### Table of surface energy and mean nearest-neighbour distance for films with (10-10) faces

For 7 films with (10-10) faces I calculated the surface energy and mean nearest-neighbour distance with SevenNet-0+D3(BJ), using SevenNet 0.13.0. The results are in the table below.

```
crystal            crystal structure    film  surface energy (J/m²)  mean nearest-neighbour distance (Å)
AlN(10-10)                  wurtzite   5.4 Å                    2.4                                 1.79
SiGe2Pb3C6(10-10)               P31m   5.2 Å                    0.6                                 1.90
MgO(10-10)                  wurtzite   8.6 Å                    1.6                                 1.92
BP(10-10)                   wurtzite  13.9 Å                    1.6                                 1.92
AlAs(10-10)                 wurtzite  17.4 Å                    0.8                                 2.44
ZnTe(10-10)                 wurtzite  14.8 Å                    0.4                                 2.61
CdTe(10-10)                 wurtzite  16.2 Å                    0.3                                 2.80
```

The largest mean nearest-neighbour distance in the table belongs to CdTe(10-10) (2.80 Å), the smallest to AlN(10-10) (1.79 Å). On the whole, mean nearest-neighbour distance falls as surface energy rises in this table, with some exceptions. MgO(10-10) does not fit the trend. Compared with SiGe2Pb3C6(10-10), its surface energy is higher (1.6 J/m² against 0.6 J/m²), while its mean nearest-neighbour distance is larger (1.92 Å against 1.90 Å).